# Calculated volume per atom and density of crystals that contain niobium

The entries in the table are the volume per atom and density of 10 crystals that contain niobium, computed with optB88-vdW in SIESTA. No calculation enters the mean atomic mass. It follows from the formula of each crystal.

```
crystal             volume per atom (Å³)  density (g/cm³)  mean atomic mass (u)
Li2TaNbO6 (R3)                     10.79            5.905                    38
Ta2NbW3C5 (P1)                     11.73           13.719                    97
Zr3NbC4 (Cmmm)                     12.63            6.816                    52
HfNbSi2C4 (P3m1)                   13.02            5.990                    47
ZrNbPb2O6 (Pmm2)                   14.25            8.094                    69
ZrTi2NbSi4 (Cmmm)                  16.24            5.014                    49
Nb2AsP (Imm2)                      17.15            7.063                    73
Ti5Nb (Pmmm)                       17.30            5.314                    55
Ta3Nb3W2 (Pmmm)                    17.55           14.068                   149
Cs3NbAl2C3 (P-62m)                 22.86            4.694                    65
```

There is a general tendency in the table for the mean atomic mass to be higher when the density is higher. HfNbSi2C4 and Cs3NbAl2C3 show that the rule can fail. The density is higher for HfNbSi2C4 (5.990 g/cm³) than for Cs3NbAl2C3 (4.694 g/cm³), whereas the mean atomic mass is lower for HfNbSi2C4 (47 u) than for Cs3NbAl2C3 (65 u). The volume per atom of Cs3NbAl2C3 is 22.86 Å³, while that of HfNbSi2C4 is 13.02 Å³. This difference is why Cs3NbAl2C3 ends up less dense than HfNbSi2C4, despite its heavier atoms, since density is the mean atomic mass divided by the volume per atom.